For 17 crystals of three elements, we calculated the Fermi velocity and density of states near the Fermi level with PW91, using FLEUR MaX-R8.1. The results are collected in the table. Note the two steps: the structures were relaxed with PBEsol, and the properties were calculated afterwards with a different method. The mean atomic mass follows from the formula of each crystal, so it is not a calculated result.

```
crystal     structure  mean Fermi velocity (×10⁵ m/s)  DOS within 0.2 eV of the Fermi level (states/eV per atom)  mean atomic mass (u)
ZrAlC2           R-3m                             4.3                                                        0.6                    36
Sc2ZnAl        P4/mmm                             3.2                                                        0.6                    46
AlFe2Co        P4/mmm                             2.5                                                        0.9                    49
TiMoN             R3m                             3.8                                                        0.5                    53
MgCdSi          I-4m2                             7.0                                                        0.5                    55
TiMoSi           P3m1                             3.2                                                        0.6                    57
Co2NiSn         F-43m                             1.8                                                        1.5                    74
Ni2CuSn       Heusler                             6.4                                                        0.5                    75
WSiGe            I4mm                             5.0                                                        0.2                    95
InCuAg           I4mm                            11.9                                                        0.2                    95
Hf2CN            R-3m                             9.0                                                        0.2                    96
NbWC              R3m                             5.0                                                        0.6                    96
HfTaN2          P-6m2                             4.9                                                        0.3                    97
MgCuBi   half-Heusler                             8.0                                                        0.2                    99
CuPd2Sb         P-6m2                             6.6                                                        0.5                   100
AlCuIr2          P3m1                             2.9                                                        0.8                   119
TmInAu2       Heusler                             1.3                                                        3.3                   169
```

The Fermi velocity ranges from 1.3 ×10⁵ m/s for TmInAu2 to 11.9 ×10⁵ m/s for InCuAg. In most cases, the crystals whose Fermi velocity is higher are those whose density of states near the Fermi level is lower. MgCdSi and WSiGe go against this tendency. The Fermi velocity is 7.0 ×10⁵ m/s for MgCdSi and 5.0 ×10⁵ m/s for WSiGe, so it is higher for MgCdSi, but the density of states near the Fermi level of MgCdSi is higher: 0.5 states/eV per atom compared with 0.2 states/eV per atom. On average, the Fermi velocity is 7.2 ×10⁵ m/s for the 5 crystals that contain copper. For the remaining crystals it is 4.2 ×10⁵ m/s.